### Table: maximum atomic spin moment and maximum gap near the Fermi level of point defects in crystals that contain oxygen

The following table covers 6 point defects in crystals that contain oxygen. It shows their calculated maximum atomic spin moment and maximum gap near the Fermi level, obtained with DSH in the unnamed plane-wave code. A different method, HSE06, was used to relax the structures first.

| crystal | crystal structure | defect | max. spin moment of an atom (μB) | max. gap near the Fermi level (eV) |
|---|---|---|---|---|
| Si2N2O | Cmc2_1 | Ir-doped, cell of 60 atoms | 0.49 | 4.142 |
| PbTiO3 | P4mm | Ge-doped, cell of 30 atoms | 0.52 | 1.287 |
| Ca2VO3 | C2/m | Ti-doped, cell of 48 atoms | 2.46 | 2.701 |
| CaTiO3 | Pnma | P-doped, cell of 40 atoms | 0.45 | 1.950 |
| Ta2O5 | C2/c | Na-doped, cell of 28 atoms | 1.39 | 3.776 |
| HfO2 | P4_2/nmc | Bi-doped, cell of 48 atoms | 0.17 | 3.648 |

Of all the crystals here, Ti-doped Ca2VO3 has the largest maximum atomic spin moment, with 2.46 μB. The smallest maximum atomic spin moment is found for Bi-doped HfO2, with 0.17 μB. The maximum gap near the Fermi level does not follow the maximum atomic spin moment in any obvious way. Neither one rises or falls with the other across the table.